The following table gives 6 point defects in crystals that contain palladium together with their distance to the site's neighbours and change in volume per atom, as obtained from PET-OMat-S calculations run in UPET.

```
crystal   crystal structure                                           defect  mean distance to neighbours (Å)  change in volume (%)
CuPd2Sn              P4/mmm                                         12.5% Pb                             2.86                   0.8
PdTe2             CdI2 type                                          8.33% I                             2.84                   1.5
MgPd3                I4/mmm                                         8.33% Cd                             2.84                   2.0
CdPd5Se              P4/mmm                                           10% Pt                             2.83                   0.1
Cu3Pd                P4/mmm  12.5% Au, −2% biaxial strain in the (001) plane                             2.63                   0.4
Ni5Pd2Pt             P4/mmm                                         12.5% Fe                             2.56                  −0.9
```

At one end of the range is MgPd3 with 8.33% Cd, whose change in volume per atom is largest in the table at 2.0 %, and at the other end is Ni5Pd2Pt with 12.5% Fe, whose change in volume per atom is smallest, at −0.9 %. As a rule, though not without exceptions, the crystals whose distance to the site's neighbours is larger also have a larger change in volume per atom. Look at CuPd2Sn with 12.5% Pb and MgPd3 with 8.33% Cd to see that the rule is not strict: CuPd2Sn with 12.5% Pb has a larger distance to the site's neighbours (2.86 Å against 2.84 Å), but a smaller change in volume per atom (0.8 % against 2.0 %).